# Films that contain sulfur compared by band gap and mean nearest-neighbour distance

The table below lists the band gap and mean nearest-neighbour distance of 16 films that contain sulfur. All values were calculated with PBE in VASP 6.6.1.

```
crystal          crystal structure                     film  band gap (eV)  mean nearest-neighbour distance (Å)
ZnCuS4(001)                 P2_1/c                    8.9 Å          0.000                               2.1882
TiMoCS(11-20)                P-6m2                    4.8 Å          0.000                               2.1555
Sn3S2O4(100)                     –    7 Å, S at the surface          0.314                               2.1512
Ge3SO5(001)                      –   11 Å, S at the surface          1.545                               1.7966
In2SeS(100)                 Pmn2_1                    8.2 Å          1.308                               2.5347
GaAuTeS(11-20)                 R3m                    8.5 Å          1.133                               2.3901
YS(001)                  rock salt                   16.6 Å          0.000                               2.6990
Zn4TeS3(10-10)                   –  13 Å, Te at the surface          0.761                               2.3702
Hf2P2S(10-11)                P-3m1                    9.3 Å          0.000                               2.4741
Pb2SeS(110)                 P4/mmm                    6.1 Å          1.471                               2.7484
Cd5Se2S3(11-20)                R3m                    8.5 Å          1.528                               2.5386
NiS(10-10)               NiAs type                   11.9 Å          0.000                               2.3403
LuRuS2(11-20)                 R-3m                    3.9 Å          0.000                               2.4199
ZnAlInS4(11-20)                R3m                    9.9 Å          1.311                               2.3468
ZnS(11-20)                  P6_3mc                    9.6 Å          2.483                               2.3077
SnS(110)                 rock salt                   12.2 Å          0.817                               2.6728
```

In this table, the mean nearest-neighbour distance and the band gap are not related in any clear way.